Calculated electron affinity, energy above the bulk, minimum direct gap and layer spacing of sheets that contain hafnium

The table below gives the electron affinity, energy above the bulk, minimum direct gap and layer spacing of 7 sheets that contain hafnium, calculated with r2SCAN+D3(BJ) in VASP 6.6.1.

| crystal | form | electron affinity (eV) | energy above the bulk (J/m²) | minimum direct gap (eV) | layer spacing (Å) |
|---|---|---|---|---|---|
| HfSn2Se5S | 2 layers | 5.55 | 0.3 | 1.241 | 6.2364 |
| Hf2TiSe6 | 2 layers | 5.36 | 0.4 | 0.326 | 6.1735 |
| HfS2 | 2 layers | 5.09 | 0.3 | 2.391 | 5.8984 |
| Hf4Se3S5 | 2 layers | 5.06 | 0.3 | 1.219 | 6.0729 |
| Hf2TeSe2S | 2 layers | 4.86 | 0.3 | 0.455 | 6.4127 |
| Hf3Te2Se3S | 2 layers | 4.83 | 0.3 | 0.437 | 6.4427 |
| HfS3 | 3 layers | 4.75 | 0.4 | 1.475 | 8.8841 |

The largest layer spacing belongs to HfS3 (8.8841 Å), and the smallest layer spacing to HfS2 (5.8984 Å). There is a general tendency for the electron affinity to be smaller where the layer spacing is larger. For HfSn2Se5S and HfS2 the tendency is reversed. The layer spacing is 6.2364 Å for HfSn2Se5S and 5.8984 Å for HfS2, while the electron affinity is 5.55 eV and 5.09 eV, so that the electron affinity of HfSn2Se5S is larger despite its larger layer spacing.